**The mean nearest-neighbour distance and density of crystals that contain germanium from calculation**

We calculated the mean nearest-neighbour distance and density of 14 crystals that contain germanium with rev-vdW-DF2 in VASP 6.6.1. The table collects the results. Unlike the other columns, the mean atomic mass follows directly from the formula.

```
crystal           mean nearest-neighbour distance (Å)  density (g/cm³)  mean atomic mass (u)
GeBi2Te4 (R3m)                                  3.041            7.289                   143
GeBiSbSe4 (Cm)                                  2.787            6.400                   103
Ge2SnSb2S6 (R3m)                                2.633            4.542                    64
CrGeTe3 (R-3)                                   2.610            6.053                   101
GeSn3S4 (Cm)                                    2.606            4.723                    70
Ge2Sn2Se7S (Cm)                                 2.603            5.519                    81
GeSnS2 (Pma2)                                   2.522            4.487                    64
Ge3SnSe2S2 (Pm)                                 2.509            5.005                    70
GePBr (Ima2)                                    2.376            3.661                    61
GeSn8C7 (P3m1)                                  2.227            6.540                    69
Zn3GeO4 (R3m)                                   1.994            5.494                    42
Cu3GeO4 (C2/m)                                  1.952            5.492                    41
CuGeO2 (Cmc2_1)                                 1.935            5.969                    42
SiGe8C7 (P3m1)                                  1.906            5.224                    43
```

In general, the mean atomic mass is higher for crystals whose mean nearest-neighbour distance is larger. Ge2SnSb2S6 runs against this tendency: its mean nearest-neighbour distance is larger than that of Ge2Sn2Se7S (2.633 Å vs. 2.603 Å), but its mean atomic mass is lower (64 u vs. 81 u). The mean nearest-neighbour distance is largest for GeBi2Te4 (3.041 Å) and smallest for SiGe8C7 (1.906 Å).